### Calculated defect formation energy and maximum shift of a host atom for point defects in crystals that contain hafnium

The table lists 9 point defects in crystals that contain hafnium. For each one it gives the defect formation energy and maximum shift of a host atom. All values were calculated with MACE-MPA-0 in MACE.

| crystal | crystal structure | defect | defect formation energy (eV) | max. shift of a host atom (Å) |
|---|---|---|---|---|
| ZrHfC2 | R-3m | Zr vacancy, cell of 27 atoms | 7.79 | 0.113 |
| HfC | zinc blende | Hf vacancy, cell of 31 atoms | 6.58 | 0.469 |
| HfN | rock salt | N interstitial, cell of 33 atoms | 6.43 | 0.325 |
| HfTaNbC3 | P3m1 | Ta vacancy, cell of 23 atoms | 5.62 | 0.076 |
| ZrHf3C2N2 | Pmm2 | Hf vacancy (site 3 of 3), cell of 31 atoms | 4.77 | 0.122 |
| Hf3As2S3 | P-62m | As-on-S antisite, cell of 24 atoms | 1.78 | 0.080 |
| HfGe2 | Cmcm | H interstitial, cell of 31 atoms | 0.67 | 0.197 |
| ZrHfTi2O8 | Pmm2 | O interstitial, cell of 49 atoms | 0.61 | 0.764 |
| Hf3Ge2 | P4/mbm | N interstitial, cell of 31 atoms | -2.33 | 0.225 |

Of all crystals in the table, the O interstitial in ZrHfTi2O8 has the largest maximum shift of a host atom (0.764 Å). The Ta vacancy in HfTaNbC3 has the smallest maximum shift of a host atom (0.076 Å). Knowing the defect formation energy of a crystal in this table does not help you guess its maximum shift of a host atom.

Each defect is neutral. Its energy counts atoms that are exchanged with the pure elements.